## Calculated electron affinity and ionisation energy for films with (10-10) faces

Below are the electron affinity and ionisation energy of 16 films with (10-10) faces, all computed with r2SCAN using GPAW 26.7.0. Structures come from an earlier relaxation with PBEsol.

| crystal | crystal structure | film | electron affinity (eV) | ionisation energy (eV) |
|---|---|---|---|---|
| Li3N(10-10) | P6/mmm | 15.6 Å | 1.61 | 2.810 |
| Hf3Sb2S3(10-10) | P-62m | 6.2 Å | 3.48 | 3.562 |
| Sn(10-10) | P6_3/mmc | 12.0 Å, H-capped | 4.00 | 4.565 |
| AlGaCu2O4(10-10) | P-3m1 | 7.6 Å | 3.76 | 4.915 |
| BP(10-10) | wurtzite | 13.8 Å | 4.45 | 5.076 |
| SiC(10-10) | P6_3mc | 10.7 Å, H-capped | 2.22 | 5.209 |
| Cd3TeSe2(10-10) | – | 11 Å, Te at the surface | 4.17 | 5.283 |
| ZnTe(10-10) | – | 7 Å, Te at the surface | 3.15 | 5.397 |
| Sr2MgH5I(10-10) | – | 9 Å, I at the surface | 2.86 | 5.454 |
| AlN(10-10) | wurtzite | 16.2 Å | 2.57 | 5.857 |
| CdSe(10-10) | – | 11 Å, Se at the surface | 4.35 | 5.912 |
| Zn2TeSe(10-10) | – | 7 Å, Se at the surface | 3.52 | 5.930 |
| GaN(10-10) | wurtzite | 8.3 Å | 3.82 | 5.935 |
| AlP(10-10) | wurtzite | 10.0 Å | 3.82 | 5.971 |
| ZnS(10-10) | wurtzite | 13.1 Å | 3.38 | 6.219 |
| Li2HfF6(10-10) | P-31m | 17.2 Å | 0.93 | 9.291 |

No clear trend connects electron affinity with ionisation energy in this table. BP(10-10) has the largest electron affinity in the table, 4.45 eV, and Li2HfF6(10-10) the smallest electron affinity, 0.93 eV.